## Crystals of space group C2/m: volume per atom, density and formation energy

For 6 crystals of space group C2/m I computed the volume per atom, density and formation energy with PBEsol in GPAW, and the results are collected in the table below.

| crystal | volume per atom (Å³) | density (g/cm³) | formation energy (eV/atom) |
|---|---|---|---|
| Si3Pb2 | 26.669 | 6.2 | 0.32 |
| Cd2SeS | 20.956 | 6.7 | -0.51 |
| Ti6C5 | 10.865 | 4.8 | -0.91 |
| Sn2SeS | 24.870 | 5.8 | -0.45 |
| Cd2P3 | 20.625 | 5.1 | 0.12 |
| AlGaInTe3 | 25.974 | 6.3 | -0.25 |

Of all the entries, Si3Pb2 shows the highest formation energy (0.32 eV/atom) and Ti6C5 the lowest (-0.91 eV/atom). There is a general tendency for the volume per atom to be larger where the formation energy is higher, with some exceptions. The trend breaks for Cd2P3 relative to Sn2SeS, where a higher formation energy (0.12 eV/atom rather than -0.45 eV/atom) comes with a volume per atom that is smaller, namely 20.625 Å³ rather than 24.870 Å³.